Values of gap between filled and empty levels and maximum atomic spin moment calculated for point defects in crystals that contain nitrogen

The gap between filled and empty levels and maximum atomic spin moment reported here for 7 point defects in crystals that contain nitrogen are calculated values. They were obtained with VASP, using SCAN. All calculations were performed on structures previously relaxed with PBE.

| crystal | crystal structure | defect | gap between filled and empty levels (eV) | max. spin moment of an atom (μB) |
|---|---|---|---|---|
| Si3N4 | P31c | O-doped, cell of 28 atoms | 0.0 | 0.089 |
| Si2GeN4 | P2_1/m | Si vacancy (site 1 of 2), cell of 27 atoms | 0.0 | 0.767 |
| SrMg2N2 | P-3m1 | C-doped, cell of 30 atoms | 0.0 | 0.325 |
| MgSiN2 | P3m1 | C-doped, cell of 36 atoms | 0.0 | 0.365 |
| Sc3In2N5 | C2/m | 16.7% Ti | 0.0 | 0.631 |
| AlBN2 | P-4m2 | N vacancy, cell of 31 atoms | 0.6 | 0.148 |
| Ge3N4 | I-43d | N interstitial, cell of 29 atoms | 0.7 | 0.370 |

The maximum atomic spin moment ranges from 0.089 μB for O-doped Si3N4 to 0.767 μB for the Si vacancy in Si2GeN4. A systematic dependence of the gap between filled and empty levels on the maximum atomic spin moment cannot be identified from these data. Comparable values of the maximum atomic spin moment are obtained for C-doped MgSiN2 and the N interstitial in Ge3N4 (0.365 μB and 0.370 μB). Their gaps between filled and empty levels, however, are clearly different: 0.0 eV for C-doped MgSiN2 and 0.7 eV for the N interstitial in Ge3N4.